A table of density of states near the Fermi level, degree of spin polarisation near the Fermi level and maximum atomic spin moment for crystals that contain lithium

In this section we turn to 8 crystals that contain lithium, whose density of states near the Fermi level, degree of spin polarisation near the Fermi level and maximum atomic spin moment were calculated with r2SCAN using VASP and are set out in the table below. All structures had first been relaxed with PBE, and the present calculations were carried out on these relaxed structures.

```json
[
  {"crystal": "LiFeAs (P4/nmm)", "DOS within 0.2 eV of the Fermi level (states/eV per atom)": 0.485, "degree of spin polarisation (%)": 10, "max. spin moment of an atom (μB)": 2.270},
  {"crystal": "LiNiO2 (P4/mmm)", "DOS within 0.2 eV of the Fermi level (states/eV per atom)": 0.360, "degree of spin polarisation (%)": 12, "max. spin moment of an atom (μB)": 1.328},
  {"crystal": "Li3Fe (Cu3Au type)", "DOS within 0.2 eV of the Fermi level (states/eV per atom)": 0.489, "degree of spin polarisation (%)": 40, "max. spin moment of an atom (μB)": 3.179},
  {"crystal": "LiScFe2O4 (P4/mmm)", "DOS within 0.2 eV of the Fermi level (states/eV per atom)": 0.270, "degree of spin polarisation (%)": 58, "max. spin moment of an atom (μB)": 3.196},
  {"crystal": "Li2FeTe2 (P-4m2)", "DOS within 0.2 eV of the Fermi level (states/eV per atom)": 0.180, "degree of spin polarisation (%)": 99, "max. spin moment of an atom (μB)": 3.479},
  {"crystal": "LiRhF6 (R-3)", "DOS within 0.2 eV of the Fermi level (states/eV per atom)": 0.768, "degree of spin polarisation (%)": 100, "max. spin moment of an atom (μB)": 1.241},
  {"crystal": "LiIrF6 (R-3)", "DOS within 0.2 eV of the Fermi level (states/eV per atom)": 0.826, "degree of spin polarisation (%)": 100, "max. spin moment of an atom (μB)": 1.285},
  {"crystal": "BaLiTiH6 (F-43m)", "DOS within 0.2 eV of the Fermi level (states/eV per atom)": 0.697, "degree of spin polarisation (%)": 100, "max. spin moment of an atom (μB)": 0.783}
]
```

The densities of states near the Fermi level range from 0.180 states/eV per atom for Li2FeTe2 up to 0.826 states/eV per atom for LiIrF6. A tendency can be seen between the two properties, in that a higher density of states near the Fermi level usually comes with a smaller maximum atomic spin moment. Compare Li3Fe and LiNiO2. Although the density of states near the Fermi level of Li3Fe is higher (0.489 states/eV per atom against 0.360 states/eV per atom), its maximum atomic spin moment (3.179 μB) is larger than the 1.328 μB of LiNiO2. The 4 crystals that contain iron have a mean density of states near the Fermi level of 0.356 states/eV per atom, whereas the others average 0.663 states/eV per atom.